Band gap, density and volume per atom across crystals that contain strontium

Here we have 9 crystals that contain strontium, and the table gives their band gap, density and volume per atom as we calculate them with r2SCAN in the unnamed code. We don't compute the mean atomic mass. It follows directly from the chemical formula.

| crystal | band gap (eV) | density (g/cm³) | mean atomic mass (u) | volume per atom (Å³) |
|---|---|---|---|---|
| SrGaGe (P-6m2) | 0.00 | 5.131 | 76.7 | 24.8 |
| Sr2Ca2As2O (Imm2) | 1.47 | 3.974 | 60.2 | 25.1 |
| BaSrTiPbO6 (Pmm2) | 1.73 | 6.787 | 57.6 | 14.1 |
| SrCaHfSnO6 (Pmmm) | 4.37 | 6.421 | 52.1 | 13.5 |
| Sr3Si2P4 (C2/c) | 1.21 | 3.250 | 49.2 | 25.1 |
| Sr2CaRuO6 (I4/m) | 0.00 | 5.056 | 41.2 | 13.5 |
| SrCaNb2O6 (Fm-3m) | 0.00 | 5.243 | 41.0 | 13.0 |
| SrTiO3 (R-3) | 4.13 | 4.608 | 36.7 | 13.2 |
| SrMnF6 (R-3m) | 3.36 | 4.309 | 32.1 | 12.4 |

The table shows a clear tendency. Crystals whose volume per atom is larger mostly have a mean atomic mass that is higher too. Not every pair follows it. Sr3Si2P4 has a volume per atom of 25.1 Å³ and BaSrTiPbO6 one of 14.1 Å³, but the mean atomic mass of Sr3Si2P4 is 49.2 u, which is lower than the 57.6 u of BaSrTiPbO6.